The volume per atom, formation energy and density of crystals that contain cadmium, as calculated

Here are 16 crystals that contain cadmium with their volume per atom, formation energy and density, calculated with PBE+D3(BJ) using CP2K 2026.2. Only the mean atomic mass is not a result of the calculations, since it follows from the formula.

| crystal | structure | volume per atom (Å³) | formation energy (eV/atom) | mean atomic mass (u) | density (g/cm³) |
|---|---|---|---|---|---|
| CdAgN | P6_3/mmc | 15.476 | 0.83 | 78.10 | 8.379 |
| CdSnO3 | Cm | 13.062 | -1.23 | 55.82 | 7.097 |
| CdAu2SiSe4 | I-4 | 25.231 | -0.17 | 106.29 | 6.995 |
| HgCdTe2 | R3m | 35.442 | -0.22 | 142.05 | 6.655 |
| Cd2Hg2Te2SeS | Pmm2 | 31.320 | -0.29 | 124.03 | 6.576 |
| BaCd2Sb2 | P-3m1 | 32.068 | -0.52 | 121.13 | 6.273 |
| MgCd4O5 | R3m | 15.814 | -1.29 | 55.39 | 5.817 |
| ZnCdTeSe | R3m | 28.645 | -0.55 | 96.09 | 5.570 |
| CaCdGe | P-62m | 22.673 | -0.55 | 75.04 | 5.496 |
| Cd4Te2SeS | Pm | 30.871 | -0.46 | 101.98 | 5.486 |
| CdGeAs2 | I-42d | 25.454 | -0.04 | 83.72 | 5.462 |
| Cs2CdHgBr6 | Fm-3m | 34.883 | -1.37 | 105.82 | 5.038 |
| CaCd2P2 | P-3m1 | 21.942 | -0.59 | 65.37 | 4.947 |
| Zn6Cd2Te2SeS5 | Cmm2 | 23.504 | -0.68 | 69.47 | 4.908 |
| MgCdGe2As4 | I-4 | 25.141 | -0.13 | 72.71 | 4.802 |
| Li2CdSiSe4 | I-4 | 23.672 | -0.81 | 58.78 | 4.123 |

Of all the crystals here, HgCdTe2 has the largest volume per atom (35.442 Å³) and CdSnO3 the smallest (13.062 Å³). Where the mean atomic mass is higher, the volume per atom tends to be larger too. CdAgN doesn't follow this. Its mean atomic mass is higher than that of Li2CdSiSe4 (78.10 u against 58.78 u), yet its volume per atom, 15.476 Å³, is smaller than the 23.672 Å³ of Li2CdSiSe4. Although CdAu2SiSe4 and Cs2CdHgBr6 are nearly matched in mean atomic mass (106.29 u and 105.82 u), their volume per atom is quite different, 25.231 Å³ for CdAu2SiSe4 and 34.883 Å³ for Cs2CdHgBr6.